For 6 crystals of space group P4/mmm, the following table gives the Young's modulus, degree of spin polarisation near the Fermi level and density of states near the Fermi level. These values come from calculations with PBE, carried out in VASP 6.6.1.

```
crystal	Young's modulus (GPa)	degree of spin polarisation (%)	DOS within 0.2 eV of the Fermi level (states/eV per atom)
InFe2Co	147	65	0.8
Mn6Ga2CN	316	36	0.8
TaRuC2	309	18	0.7
Fe3Pd2Pt	214	55	0.7
FePt	244	41	0.7
ZnFe2Co	180	59	0.6
```

Of all the crystals in the table, Mn6Ga2CN has the highest Young's modulus, at 316 GPa, whereas InFe2Co has the lowest Young's modulus, at 147 GPa. Crystals with a higher Young's modulus tend to have a lower degree of spin polarisation near the Fermi level, although this is a tendency rather than a strict rule. A counterexample is provided by Mn6Ga2CN, whose Young's modulus of 316 GPa is higher than the 309 GPa of TaRuC2, while its degree of spin polarisation near the Fermi level (36 %) is nevertheless higher than the 18 % of TaRuC2.